### Crystals that contain niobium, volume per atom and formation energy

The table lists volume per atom and formation energy for 8 crystals that contain niobium, calculated with r2SCAN+D3(BJ)+SOC in the unnamed plane-wave code. Mean atomic mass: from the formula, not from the calculations.

| crystal | volume per atom (Å³) | mean atomic mass (u) | formation energy (eV/atom) |
|---|---|---|---|
| TaNb7N8 (P-6m2) | 10.53 | 59 | -1.3695 |
| Ta5Nb3N8 (Amm2) | 10.51 | 81 | -1.3323 |
| Ta7NbN8 (P-6m2) | 10.49 | 92 | -1.3114 |
| Hf5NbC3 (P31m) | 15.75 | 113 | -0.7346 |
| Nb3B2 (P4/mbm) | 12.52 | 60 | -0.7345 |
| Ta3NbC4 (Pm-3m) | 11.03 | 85 | -0.7297 |
| NbV5C3 (P31m) | 11.20 | 43 | -0.5596 |
| Nb2Mo3 (I4/mmm) | 16.24 | 95 | -0.1331 |

The volume per atom of Nb2Mo3, 16.24 Å³, is the largest in the table. That of Ta7NbN8, 10.49 Å³, is the smallest. The table shows a tendency toward a higher formation energy in crystals with a larger volume per atom. One exception: TaNb7N8, with volume per atom 10.53 Å³, has a formation energy of -1.3695 eV/atom, while Ta7NbN8, with volume per atom 10.49 Å³, has -1.3114 eV/atom. So TaNb7N8 has the larger volume per atom but its formation energy is lower. Of the crystals listed, 4 contain tantalum. Their mean volume per atom is 10.64 Å³, against 13.93 Å³ for the others.